**Table of mean nearest-neighbour distance, density and band gap for crystals of space group I4/mmm that contain sulfur**

This table contains calculated values of mean nearest-neighbour distance, density and band gap for 7 crystals of space group I4/mmm that contain sulfur. The calculations used r2SCAN and were carried out in the unnamed code.

```
crystal     mean nearest-neighbour distance (Å)  density (g/cm³)  band gap (eV)
Ba3Zr2S7                                  2.701              4.2            0.8
Cu2Pt2Te3S                                2.617              9.9            0.0
BaCu2S2                                   2.566              5.7            0.7
SrCu2S2                                   2.540              5.2            1.4
La2NiS4                                   2.521              5.1            0.5
CaCu2S2                                   2.517              4.6            1.3
TlNi2S2                                   2.452              7.0            0.0
```

In the series CaCu2S2 1.3 eV, SrCu2S2 1.4 eV, BaCu2S2 0.7 eV, one element is replaced by the next one down its group at each step. The band gap does not change monotonically along it. A higher density is mostly accompanied by a smaller band gap. SrCu2S2 and Ba3Zr2S7 deviate from this tendency. SrCu2S2 has the higher density of the two (5.2 g/cm³ against 4.2 g/cm³), yet its band gap is larger than that of Ba3Zr2S7 (1.4 eV against 0.8 eV). A close match in density between SrCu2S2 and La2NiS4 (5.2 g/cm³, 5.1 g/cm³) is accompanied by a clear difference in band gap (1.4 eV, 0.5 eV).